For 9 zirconium-doped crystals that contain silicon, I calculated the change in volume per atom, density of states near the Fermi level and distance to the site's neighbours with PBE in VASP. The results are in the table below.

| crystal | crystal structure | defect | change in volume (%) | DOS within 0.4 eV of the Fermi level (states/eV per atom) | mean distance to neighbours (Å) |
|---|---|---|---|---|---|
| WSi2 | I4/mmm | Zr-doped, cell of 27 atoms | 2.1 | 0.21 | 2.6887 |
| TaWSi4 | C2/m | Zr-doped, cell of 36 atoms | 1.0 | 0.26 | 2.7215 |
| TiSi2 | Cmcm | Zr-doped, cell of 30 atoms | 1.9 | 0.30 | 2.7405 |
| Ta2NbSi6 | C222 | Zr-doped, cell of 36 atoms | 1.0 | 0.31 | 2.7481 |
| Ti4Si7Ge | C2 | Zr-doped, cell of 24 atoms | 2.2 | 0.36 | 2.9093 |
| HfCo2Si2 | I4/mmm | Zr-doped, −1.5% biaxial strain in the (001) plane, cell of 25 atoms | 0.2 | 0.54 | 2.9530 |
| TiNbSi2 | Immm | Zr-doped, cell of 32 atoms | 1.0 | 0.54 | 2.8780 |
| TiSi | Cmmm | Zr-doped, cell of 32 atoms | 1.6 | 0.62 | 2.8416 |
| Ti7NbSi8 | Pmmm | Zr-doped, cell of 32 atoms | 1.7 | 0.63 | 2.8531 |

The distance to the site's neighbours and the density of states near the Fermi level tend to rise together: crystals with a larger distance to the site's neighbours mostly show a higher density of states near the Fermi level. This does not hold for Zr-doped Ti4Si7Ge and Zr-doped TiSi. The distance to the site's neighbours of Zr-doped Ti4Si7Ge is larger, at 2.9093 Å against 2.8416 Å, but its density of states near the Fermi level is lower, at 0.36 states/eV per atom against 0.62 states/eV per atom. Of the crystals in the table, Zr-doped Ti7NbSi8 has the highest density of states near the Fermi level, at 0.63 states/eV per atom, and Zr-doped WSi2 has the lowest density of states near the Fermi level, at 0.21 states/eV per atom.